## Table of elastic constant C33, elastic constant C13, formation energy and Debye temperature for crystals of space group P3m1

For 6 crystals of space group P3m1, the table gives the elastic constant C33, elastic constant C13, formation energy and Debye temperature as calculated with PET-OMAD-S in UPET.

| crystal | C33 (GPa) | C13 (GPa) | formation energy (eV/atom) | elastic Debye temperature (K) |
|---|---|---|---|---|
| ZnCd2S3 | 114.18 | 45 | −0.672 | 249 |
| Cd3Hg3SeS5 | 90.63 | 42 | −0.400 | 171 |
| GaInBAs3 | 166.19 | 42 | 0.080 | 293 |
| SiGe11 | 139.05 | 31 | 0.009 | 341 |
| AlGa3SbAs3 | 127.63 | 29 | −0.262 | 292 |
| MgZnHgTe3 | 72.67 | 27 | −0.434 | 159 |

- A higher elastic constant C33 tends to go with a higher formation energy.
- Not all crystals follow this. ZnCd2S3 has a higher elastic constant C33 than Cd3Hg3SeS5 (114.18 GPa against 90.63 GPa) but a lower formation energy (−0.672 eV/atom against −0.400 eV/atom).
- At 0.080 eV/atom, the formation energy of GaInBAs3 is the highest in the table. At −0.672 eV/atom, that of ZnCd2S3 is the lowest.